Table of maximum zone-centre phonon frequencies without LO shift for crystals of space group P4/mmm

Calculations with rev-vdW-DF2 in CP2K 2026.2 give the maximum zone-centre phonon frequencies without LO shift of 17 crystals of space group P4/mmm. The table collects the results. Unlike the other columns, the mean atomic mass requires no calculation. The formula determines it.

```
crystal    max. phonon at Γ, no LO shift (cm⁻¹)  mean atomic mass (u)
SiH2S                                      1394                  15.5
SiTeH2                                     1153                  39.4
ZrTiC2                                      639                  40.8
ZrNbC2                                      622                  52.0
TiAlC2                                      602                  24.7
TiNbCN                                      596                  41.7
ZrHfC2                                      592                  73.4
ZrHfN2                                      523                  74.4
ZrSiN2                                      509                  36.8
TiAl                                        304                  37.4
BaPd2P2                                     297                  82.4
HfTaGe2                                     249                 126.2
CuAu                                        204                 130.3
BaPd2Sb2                                    175                 118.7
K3BaSe2Cl                                   161                  64.0
BaPd2Bi2                                    152                 153.6
K3BaSe2Br                                   139                  70.4
```

Among these crystals, the maximum zone-centre phonon frequency without LO shift of SiH2S is highest, namely 1394 cm⁻¹. That of K3BaSe2Br is lowest, namely 139 cm⁻¹. An inverse trend is visible. Crystals with a higher maximum zone-centre phonon frequency without LO shift mostly show a lower mean atomic mass. Compare ZrNbC2 and ZrSiN2. The maximum zone-centre phonon frequency without LO shift of ZrNbC2 is higher, at 622 cm⁻¹ against 509 cm⁻¹. Yet its mean atomic mass is higher: 52.0 u against 36.8 u. Another exception appears when HfTaGe2 is compared with K3BaSe2Br. HfTaGe2 has a higher maximum zone-centre phonon frequency without LO shift (249 cm⁻¹ against 139 cm⁻¹). Its mean atomic mass is still higher (126.2 u against 70.4 u).